### Table of maximum atomic spin moment and lattice parameter a: crystals with the Heusler structure that contain ruthenium

The maximum atomic spin moment and lattice parameter a of 8 crystals with the Heusler structure that contain ruthenium were computed with the unnamed plane-wave code, using PBEsol, and are shown in the following table.

```
crystal  max. spin moment of an atom (μB)  a (Å)
TaRuGe2                             0.477   6.21
TaRu2W                              0.118   6.23
FeRu2Si                             2.843   5.84
MnRu2Ge                             2.869   5.93
VFeRu2                              2.914   5.91
FeRu2Pb                             3.139   6.24
MnGaRu2                             2.524   4.18
MnAlRu2                             2.415   5.90
```

Sorting the crystals by maximum atomic spin moment does not bring the lattice parameter a into any recognisable order. The mean maximum atomic spin moment is 2.965 μB for the 3 crystals that contain iron and 1.681 μB for all others. Of the crystals in the table, FeRu2Pb has the largest maximum atomic spin moment (3.139 μB) and TaRu2W the smallest (0.118 μB).